## Overview of the calculated density and formation energy of crystals of three elements

The table reports density and formation energy for 9 crystals of three elements. These values were not measured but calculated, with PET-OMat-S+D3(BJ) in UPET. The mean atomic mass is not a result of the calculations but follows directly from the chemical formula.

```
crystal,density (g/cm³),mean atomic mass (u),formation energy (eV/atom)
GaInAs2 (Cm),5.4,84,-0.2143
Cu2HgI4 (P-42m),6.2,119,-0.4105
Sn3Se4S2 (Cm),5.5,82,-0.4262
MoTeSe (R3m),7.7,101,-0.4625
MoTeS (P-3m1),6.8,85,-0.5884
TiPtS4 (P2/m),5.6,62,-0.8668
HfSn2S6 (P-3m1),5.0,68,-0.9330
YGaN2 (P-4m2),5.3,47,-0.9467
HfNCl (Pmmn),6.6,76,-2.0708
```

The formation energy is highest for GaInAs2 (-0.2143 eV/atom) and lowest for HfNCl (-2.0708 eV/atom). In most cases, the mean atomic mass is higher where the formation energy is higher. An exception to this tendency is provided by GaInAs2 and MoTeSe: GaInAs2 has the higher formation energy of the two (-0.2143 eV/atom against -0.4625 eV/atom), yet its mean atomic mass (84 u) is lower than that of MoTeSe (101 u).